# A table of formation energies for crystals of space group P3m1

The formation energies shown below were not measured but calculated, with PET-MAD-S 1.6+D3(BJ) in UPET 0.3.1, for 10 crystals of space group P3m1. The mean atomic mass is listed only for comparison, since it can be found from the formula without any calculation.

```json
[
  {"crystal": "HgPbTe2", "formation energy (eV/atom)": -0.210, "mean atomic mass (u)": 165.7},
  {"crystal": "CuBiPCl", "formation energy (eV/atom)": -0.298, "mean atomic mass (u)": 84.7},
  {"crystal": "CdPbSe2", "formation energy (eV/atom)": -0.556, "mean atomic mass (u)": 119.4},
  {"crystal": "CuInS2", "formation energy (eV/atom)": -0.612, "mean atomic mass (u)": 60.6},
  {"crystal": "Ga3InSe4", "formation energy (eV/atom)": -0.666, "mean atomic mass (u)": 80.0},
  {"crystal": "ZnS", "formation energy (eV/atom)": -0.712, "mean atomic mass (u)": 48.7},
  {"crystal": "In4SeS3", "formation energy (eV/atom)": -0.737, "mean atomic mass (u)": 79.3},
  {"crystal": "CdZnS2", "formation energy (eV/atom)": -0.924, "mean atomic mass (u)": 60.5},
  {"crystal": "MgCdSe2", "formation energy (eV/atom)": -1.104, "mean atomic mass (u)": 73.7},
  {"crystal": "Al5GaN6", "formation energy (eV/atom)": -1.527, "mean atomic mass (u)": 24.1}
]
```

- If we sort the table by formation energy, HgPbTe2 comes out on top with -0.210 eV/atom, and Al5GaN6 sits at the bottom with -1.527 eV/atom.
- As a rule of thumb for this table, a higher mean atomic mass mostly comes with a higher formation energy, even if not every pair of crystals follows it.
- Not every pair follows the trend, however. MgCdSe2 has a higher mean atomic mass than ZnS, with 73.7 u compared with 48.7 u, but its formation energy of -1.104 eV/atom is lower than the -0.712 eV/atom of ZnS.
- Likewise, In4SeS3 and CuInS2 do not follow the pattern. With 79.3 u, In4SeS3 has the higher mean atomic mass, compared with 60.6 u for CuInS2, and yet the formation energy of In4SeS3, which is -0.737 eV/atom, is lower than that of CuInS2, which is -0.612 eV/atom.